**Values of mean nearest-neighbour distance, transverse speed of sound and bulk modulus in a set of crystals that contain silicon**

All entries in the table come from MACE-MPA-0 calculations in MACE and give the mean nearest-neighbour distance, transverse speed of sound and bulk modulus of 9 crystals that contain silicon.

| crystal | structure | mean nearest-neighbour distance (Å) | transverse speed of sound (km/s) | bulk modulus (GPa) |
|---|---|---|---|---|
| WSiGe | Fmm2 | 2.6207 | 3.8 | 227 |
| Si3Ge3N8 | C2 | 1.7757 | 5.0 | 210 |
| Zr3Ru2MoSi3 | Amm2 | 2.5861 | 3.5 | 195 |
| MgTa2SiO8 | P2 | 1.8743 | 3.5 | 186 |
| Co3Pd3Si2Ge | P-6 | 2.3764 | 2.8 | 176 |
| TiW3Si2C6 | P31m | 1.9232 | 2.1 | 161 |
| Co7PtSiGe7 | Cm | 2.3417 | 2.8 | 153 |
| Pd2SiGe | Pmn2_1 | 2.4937 | 2.4 | 124 |
| SiSn3O8 | C2 | 1.9062 | 2.8 | 99 |

Across the table, a higher transverse speed of sound and a higher bulk modulus generally occur together. SiSn3O8 runs against this trend: its transverse speed of sound is higher than that of TiW3Si2C6 (2.8 km/s against 2.1 km/s), yet its bulk modulus is lower (99 GPa against 161 GPa). The highest bulk modulus in the table belongs to WSiGe (227 GPa), the lowest bulk modulus to SiSn3O8 (99 GPa).